### The minimum direct gaps of crystals of two elements

The table below lists the minimum direct gaps of 9 crystals of two elements, as calculated with G0W0@PBE in VASP 6.6.1. The structures used here had previously been relaxed with r2SCAN+D3(BJ). The column of mean atomic mass followed from the formula alone and was not part of the calculated results.

```
crystal	structure	mean atomic mass (u)	minimum direct gap (eV)
LiCl	CsCl type	21.2	7.36
CrO3	Ama2	25.0	3.87
ZrCl4	P2/c	46.6	5.95
RuS2	Pnnm	55.1	1.56
SnS2	Ibam	60.9	3.30
BaS2	Cmmm	67.2	2.80
ZrSe2	P4_2/nmc	83.1	1.04
ZrSe2	CdI2 type	83.1	1.88
InSe	P6_3/mmc	96.9	1.10
```

The table showed a tendency for the minimum direct gap to be smaller in crystals where the mean atomic mass was higher. One exception was BaS2, whose mean atomic mass of 67.2 u was higher than the 55.1 u of RuS2, while its minimum direct gap, 2.80 eV, was larger than that of RuS2, 1.56 eV. The largest minimum direct gap in the table was that of LiCl (7.36 eV), and the smallest was that of ZrSe2 (P4_2/nmc) (1.04 eV).